The table below lists the formation energy, Young's modulus and bulk modulus of 14 crystals that contain indium, all calculated with LDA in CP2K.

```
crystal       structure  formation energy (eV/atom)  Young's modulus (GPa)  bulk modulus (GPa)
Sc2AlInN4          P2/m                     -1.5031                    341                 224
InBN2             P-4m2                     -0.3168                    309                 229
YInN2            P4/mmm                     -1.0572                    278                 177
InBAsN             P3m1                     -0.2102                    178                 127
Ga2InP3            P3m1                     -0.3249                    116                  81
Al2InAs2N         I-4m2                     -0.4480                     98                  87
AlGa2InS6            R3                     -0.8213                     92                  97
In4BAsP4           Imm2                     -0.0044                     81                  77
AlGaIn2Sb4          R3m                     -0.1197                     66                  50
In3SbAs2          I-4m2                     -0.1582                     66                  54
AlIn2Sb3           P3m1                     -0.1278                     65                  50
In2BrClO2          Pmm2                     -1.5869                     59                  39
InBi2SbTe4S2         Pm                     -0.2922                     48                  37
NaInBr4            P3m1                     -1.1368                     27                  32
```

As a general trend, a crystal with a higher bulk modulus tends to have a higher Young's modulus too. Compare AlGa2InS6 with Ga2InP3. The bulk modulus is 97 GPa for AlGa2InS6 and 81 GPa for Ga2InP3, so AlGa2InS6 has the higher bulk modulus, but its Young's modulus is lower: 92 GPa against 116 GPa.